The table lists 19 point defects in crystals that contain gallium together with their outward shift of the neighbours and maximum shift of a host atom, as calculated with PET-OMat-S+D3(BJ) in UPET 0.3.1.

\begin{tabular}{lrrrr}
\hline
crystal & crystal structure & defect & mean outward shift of neighbours (Å) & max. shift of a host atom (Å) \\
\hline
Ga7InSe8 & Cm & Ga vacancy (site 2 of 7), cell of 31 atoms & -0.59 & 1.14 \\
Ga8Se7S & P1 & Ga vacancy (site 7 of 8), cell of 31 atoms & -0.28 & 1.21 \\
Ga3InSe2S2 & P3m1 & Se vacancy (site 1 of 2), cell of 31 atoms & -0.26 & 0.27 \\
AlGa4As5 & R3m & Ga vacancy (site 1 of 4), cell of 29 atoms & -0.26 & 0.35 \\
LiGaS2 & P3m1 & Ga vacancy, cell of 35 atoms & -0.22 & 0.89 \\
Al3Ga2InAs6 & Pm & As vacancy (site 5 of 6), cell of 23 atoms & -0.20 & 0.53 \\
Al2GaInO6 & R3 & Al-on-In antisite, cell of 40 atoms & -0.17 & 0.23 \\
Ga2In2TeSe3 & Cm & Se-on-Te antisite, +1\% biaxial strain in the (100) plane, cell of 32 atoms & -0.07 & 0.09 \\
GaN & wurtzite & N vacancy, cell of 35 atoms & -0.05 & 0.05 \\
GaAlN2 & R-3m & N vacancy, cell of 51 atoms & 0.00 & 0.11 \\
Al2Ga3SbAs4 & Imm2 & Ga-on-Al antisite (next to 2 As and 2 Sb), cell of 30 atoms & 0.00 & 0.01 \\
Ga3As2P & P3m1 & Ga-on-As antisite (site 1 of 2), +0.5\% biaxial strain in the (0001) plane, cell of 24 atoms & 0.01 & 0.05 \\
Sc2GaN3 & P-3m1 & N vacancy (next to 3 Ga and 3 Sc), cell of 23 atoms & 0.02 & 0.11 \\
GaP & zinc blende & Ga-on-P antisite, cell of 32 atoms & 0.08 & 0.08 \\
Al5Ga3Sb4As4 & P3m1 & As-on-Al antisite (site 2 of 5), cell of 48 atoms & 0.11 & 0.14 \\
Ga2SeS & P-6m2 & S-on-Ga antisite (next to 1 Ga and 3 Se), cell of 32 atoms & 0.14 & 0.77 \\
Ga3In5Se5S3 & Cm & Se vacancy (site 4 of 5), cell of 31 atoms & 0.15 & 0.90 \\
AlGa3In4N8 & P-4 & Ga vacancy (site 2 of 2), cell of 31 atoms & 0.29 & 0.29 \\
Al2GaB3N6 & Cm & B vacancy (site 3 of 3), cell of 35 atoms & 0.42 & 0.63 \\
\hline
\end{tabular}

Knowing the outward shift of the neighbours of a crystal in this table tells us little about its maximum shift of a host atom. Splitting the table, we find a mean maximum shift of a host atom of 0.81 Å for the 5 crystals that contain sulfur and 0.27 Å for the others. The maximum shift of a host atom ranges from 0.01 Å for the Ga-on-Al antisite in Al2Ga3SbAs4 up to 1.21 Å for the Ga vacancy in Ga8Se7S.